This memo covers 12 crystals that contain scandium. Their shear modulus and mean nearest-neighbour distance come from PBE calculations run in VASP 6.6.1 and are given in the table that follows.

```
crystal             shear modulus (GPa)  mean nearest-neighbour distance (Å)
BaScAlB2O7 (R3)                      22                               1.5904
ScH2F (P4/mmm)                       27                               1.9691
ScAl3In2N6 (P3m1)                    66                               1.9873
Sc2GaInO6 (P-3m1)                    41                               2.0863
CaSc2SnO6 (R-3)                      67                               2.0889
Sc3Al2GaN6 (C2/m)                   128                               2.1303
Sc3AlN4 (Pm-3m)                     158                               2.2181
YSc4N5 (I4/m)                       143                               2.2344
YScInN3 (Imm2)                       96                               2.3103
Cs2KScH6 (Fm-3m)                     12                               2.3457
ScPt3 (Cu3Au type)                   94                               2.8327
ScSn3As4 (Pm-3m)                     39                               2.8724
```

No clear trend links shear modulus to mean nearest-neighbour distance in this set of crystals.